The table below lists the formation energy and effective hole mass of 11 crystals that contain germanium, as calculated with PBEsol in VASP 6.6.1.

| crystal | structure | formation energy (eV/atom) | hole mass (mₑ) |
|---|---|---|---|
| Si7Ge5 | Cm | 0.0226 | 0.163 |
| SiGe | P3m1 | 0.0177 | 0.145 |
| Si9Ge5 | R3m | 0.0117 | 0.166 |
| CaGeN2 | R-3m | -0.2688 | 0.815 |
| Ba2SrAl3Ge3H3 | R3 | -0.5636 | 1.034 |
| Hf3Ge3N8 | P-6 | -0.8252 | 1.294 |
| Zr2HfGeS8 | C222 | -1.0908 | 0.665 |
| Zn2Cd2GeSn3O12 | R3 | -1.5597 | 2.983 |
| Si2GeSnO8 | P-4m2 | -2.1229 | 2.734 |
| SiGeO4 | C2/c | -2.2454 | 1.905 |
| TiSi2GeO8 | Pm | -2.6100 | 1.510 |

- As the effective hole mass increases, the formation energy mostly decreases.
- Not every pair follows this pattern. For Zn2Cd2GeSn3O12 the effective hole mass is 2.983 mₑ and for TiSi2GeO8 it is 1.510 mₑ, so Zn2Cd2GeSn3O12 has the larger effective hole mass, yet the formation energy of Zn2Cd2GeSn3O12, -1.5597 eV/atom, is higher than the -2.6100 eV/atom of TiSi2GeO8.
- Another case that does not follow the tendency concerns Ba2SrAl3Ge3H3 and Zr2HfGeS8. Ba2SrAl3Ge3H3 has the larger effective hole mass of the two (1.034 mₑ compared with 0.665 mₑ), whereas its formation energy is higher, at -0.5636 eV/atom compared with -1.0908 eV/atom for Zr2HfGeS8.